# Ionisation energy and electron affinity calculated for sheets that contain selenium

Calculated values of the ionisation energy and electron affinity for 13 sheets that contain selenium are summarized below. The calculations used r2SCAN+rVV10 as implemented in VASP. Relaxation of the crystal structures had been carried out earlier, with PBE+D3(BJ).

```
crystal                      form  ionisation energy (eV)  electron affinity (eV)
Pt2SnSe6                 2 layers                   5.408                     4.8
GaInSe2              single layer                   6.245                     4.1
PtSe2                    2 layers                   5.066                     4.7
HfSeS                    2 layers                   6.098                     5.1
Bi2Se2S      parallel, Se over Se                   5.977                     5.0
BiSbTe2Se                2 layers                   5.060                     4.4
InSe                     2 layers                   5.928                     4.5
ZrHfSe4                  2 layers                   5.815                     5.2
ZrHfTeSe3            single layer                   5.119                     5.0
MoSe2                    4 layers                   5.154                     4.2
MnBi2Te2Se2              2 layers                   5.440                     4.3
ZrSe3                    2 layers                   5.432                     5.4
HfTiSe2S2                2 layers                   5.678                     5.6
```

The data give no clear sign that the ionisation energy depends on the electron affinity. Taking only the 3 crystals that contain tellurium, the mean ionisation energy comes to 5.206 eV. Over all other entries it is 5.680 eV.